None of the numbers in this table were measured. They are the formation energy and mean nearest-neighbour distance of 11 crystals that contain zinc, computed with MACE-MPA-0 in MACE 0.3.16. Unlike the other columns, the mean atomic mass requires no calculation of the crystal. The formula alone fixes it.

\begin{tabular}{lrrrr}
\hline
crystal & structure & formation energy (eV/atom) & mean nearest-neighbour distance (Å) & mean atomic mass (u) \\
\hline
ZnFeNi2 & Pmmm & -0.113 & 2.531 & 60 \\
K4ZnAs2 & R-3m & -0.448 & 2.931 & 53 \\
Zn2SeS & Pmmn & -0.458 & 2.566 & 60 \\
LaZn2InAs & P4/nmm & -0.459 & 2.781 & 92 \\
Zn2TeSe & P-4m2 & -0.585 & 2.560 & 84 \\
GdZnPO & R-3m & -1.939 & 2.356 & 67 \\
MgZnO2 & Imma & -2.139 & 2.136 & 30 \\
MgZnO2 & Fmm2 & -2.163 & 1.992 & 30 \\
Mg3ZnSn2O8 & Pm & -2.193 & 2.040 & 36 \\
Mg3ZnO4 & P-6m2 & -2.467 & 2.020 & 25 \\
HfZn2SiO6 & R3 & -2.488 & 1.880 & 43 \\
\hline
\end{tabular}

Of all the crystals in the table, ZnFeNi2 has the highest formation energy, at −0.113 eV/atom, and HfZn2SiO6 has the lowest, at −2.488 eV/atom. As a rule of thumb, the formation energy follows the mean nearest-neighbour distance here. A crystal whose mean nearest-neighbour distance is larger mostly has a formation energy that is higher. Compare LaZn2InAs and ZnFeNi2: the mean nearest-neighbour distance is larger for LaZn2InAs (2.781 Å, against 2.531 Å), while the formation energy is lower (−0.459 eV/atom, against −0.113 eV/atom). On average, the formation energy is −2.232 eV/atom for the 6 crystals that contain oxygen and −0.413 eV/atom for the remaining ones.